Formation energy and density of states near the Fermi level for a set of crystals that contain germanium

We report the formation energy and density of states near the Fermi level of 9 crystals that contain germanium, calculated at the PBEsol level with GPAW. The formula alone determines the mean atomic mass listed in the table.

```
crystal	structure	mean atomic mass (u)	formation energy (eV/atom)	DOS within 0.2 eV of the Fermi level (states/eV per atom)
NaAlGe	P4/nmm	40.9	-0.190	0.149
Ti2SiGe	Pmmm	49.1	-0.562	0.582
TaSi3Ge3C	Cm	61.9	0.373	0.445
Ta4Ge2SnC3	P3m1	102.4	0.338	0.500
GePb5C4	P3m1	115.7	1.287	0.222
SiGePb2	C222	128.8	0.368	0.478
Ge3SnPb4	P3m1	145.7	0.276	0.294
In2CdGeBi4	I-42m	156.3	0.114	0.112
GeSn3Pb4	Cm	157.2	0.194	0.175
```

Across the set, formation energy spans -0.562 eV/atom (Ti2SiGe) to 1.287 eV/atom (GePb5C4). We see no systematic dependence of formation energy on density of states near the Fermi level here. The 3 crystals that contain carbon have a mean formation energy of 0.666 eV/atom, the others 0.033 eV/atom.